Properties of crystals that contain silicon: elastic constant C33 and density of states near the Fermi level

The table lists the elastic constant C33 and density of states near the Fermi level of 7 crystals that contain silicon, as calculated with PBEsol in VASP 6.6.1.

| crystal | structure | C33 (GPa) | DOS within 0.2 eV of the Fermi level (states/eV per atom) |
|---|---|---|---|
| NbSi2 | P6_422 | 469.44 | 0.39 |
| WMoSiGe | P3m1 | 390.93 | 0.35 |
| SrSi2 | I4_1/amd | 168.22 | 0.27 |
| ZrNiSi4 | R-3m | 295.17 | 0.27 |
| Cu2Si | P-62m | 215.83 | 0.21 |
| ZrSiO | P4/nmm | 431.50 | 0.19 |
| WMoSi2Ge2 | P4/mmm | 449.87 | 0.15 |

No clear relation between the elastic constant C33 and the density of states near the Fermi level is seen in this table. The density of states near the Fermi level is highest for NbSi2 and lowest for WMoSi2Ge2, with values of 0.39 states/eV per atom and 0.15 states/eV per atom respectively.